## Calculated values for crystals of three elements, density and volume per atom

This memo covers 10 crystals of three elements. Their density and volume per atom come from r2SCAN calculations run in GPAW and are given in the table that follows. The mean atomic mass follows from the formula, so it does not depend on the method used.

| crystal | mean atomic mass (u) | density (g/cm³) | volume per atom (Å³) |
|---|---|---|---|
| Hg5Se2S3 (Cm) | 125.7 | 7.56 | 27.62 |
| Li2PtCl6 (Fm-3m) | 46.9 | 3.29 | 23.66 |
| Rb2HgF4 (I4/mmm) | 63.9 | 5.12 | 20.73 |
| AlGa3P4 (P-43m) | 45.0 | 3.63 | 20.57 |
| In2PN (P-4m2) | 68.7 | 5.65 | 20.19 |
| KIF4 (I4/mcm) | 40.3 | 3.50 | 19.16 |
| ZrVF6 (Fm-3m) | 32.0 | 3.14 | 16.92 |
| AlCoGe (Imma) | 52.8 | 6.01 | 14.59 |
| TiVRu2 (Heusler) | 75.2 | 8.97 | 13.94 |
| NbV3C4 (Cmmm) | 36.7 | 6.37 | 9.58 |

In most rows, a higher mean atomic mass is paired with a higher density. Treat this as a tendency, not a rule. A counterexample: Li2PtCl6 (mean atomic mass 46.9 u, density 3.29 g/cm³) and NbV3C4 (mean atomic mass 36.7 u, density 6.37 g/cm³). The mean atomic mass of Li2PtCl6 is higher, yet its density is lower.

Density equals mean atomic mass divided by volume per atom. The atoms of Li2PtCl6 are heavier than those of NbV3C4, but they occupy 23.66 Å³ each against 9.58 Å³. The larger volume is enough to make Li2PtCl6 the less dense crystal. The highest density in the table belongs to TiVRu2, and the lowest density belongs to ZrVF6.